For 9 films with (010) faces, the surface energy, band gap, ionisation energy and mean nearest-neighbour distance were obtained from PBEsol calculations carried out with Quantum ESPRESSO 7.5, and the results are collected in the following table.

| crystal | crystal structure | film | surface energy (J/m²) | band gap (eV) | ionisation energy (eV) | mean nearest-neighbour distance (Å) |
|---|---|---|---|---|---|---|
| V2CdO6(010) | C2/m | 3.5 Å | 0.566 | 2.50 | 7.650 | 1.75 |
| TaVO5(010) | P2_1/m | 5.6 Å | 0.556 | 2.08 | 6.925 | 1.77 |
| HfTiO4(010) | P2_12_12 | 10.2 Å | 1.273 | 2.92 | 6.779 | 1.89 |
| TaNbO5(010) | Cm | 9.6 Å | 0.804 | 2.12 | 6.192 | 1.88 |
| AlGaIn2P4(010) | Cm | 4.0 Å | 0.593 | 1.93 | 5.739 | 2.35 |
| AlIn2P3(010) | Cc | 12.2 Å | 0.829 | 1.16 | 5.404 | 2.41 |
| ZnBeHgTe3(010) | Cm | 6.4 Å | 0.312 | 1.48 | 5.191 | 2.50 |
| HfO2(010) | P2_1/c | 7.8 Å | 2.710 | 1.85 | 3.742 | 2.01 |
| Sc3AlN4(010) | P2_1/m | 4.6 Å | 2.936 | 1.16 | 3.600 | 1.97 |

A higher ionisation energy is usually accompanied by a larger band gap in this table. Not every crystal fits. AlIn2P3(010) has a higher ionisation energy than HfO2(010) (5.404 eV against 3.742 eV), but a smaller band gap (1.16 eV against 1.85 eV). The 5 crystals that contain oxygen have a mean ionisation energy of 6.258 eV, compared with 4.984 eV for the others. The ionisation energy ranges from 3.600 eV for Sc3AlN4(010) to 7.650 eV for V2CdO6(010).